### Calculated electron affinity and ionisation energy of films with (11-20) faces

The table lists the electron affinity and ionisation energy of 9 films with (11-20) faces, all calculated with PBEsol in GPAW 26.7.0 with local orbitals.

```
crystal          crystal structure    film  electron affinity (eV)  ionisation energy (eV)
InN(11-20)                wurtzite   7.1 Å                     4.9                     5.5
In2SbAs(11-20)                P3m1   6.7 Å                     4.2                     4.9
Zn2AsI(11-20)                 P3m1   6.2 Å                     3.5                     5.3
In2SbP(11-20)                  R3m   6.6 Å                     4.5                     4.8
InAuTe2(11-20)                P3m1   6.8 Å                     4.3                     5.0
CdS(11-20)                wurtzite   8.3 Å                     4.3                     6.2
ZnSnTe3(11-20)                 R3m   8.4 Å                     4.5                     4.5
LiCuBrCl(11-20)               P3m1  11.6 Å                     2.7                     4.8
Pb2SeS(11-20)                 R-3m   4.2 Å                     3.1                     4.7
```

The highest ionisation energy belongs to CdS(11-20) (6.2 eV), the lowest ionisation energy to ZnSnTe3(11-20) (4.5 eV). Sorting by electron affinity leaves the ionisation energy without a recognisable pattern.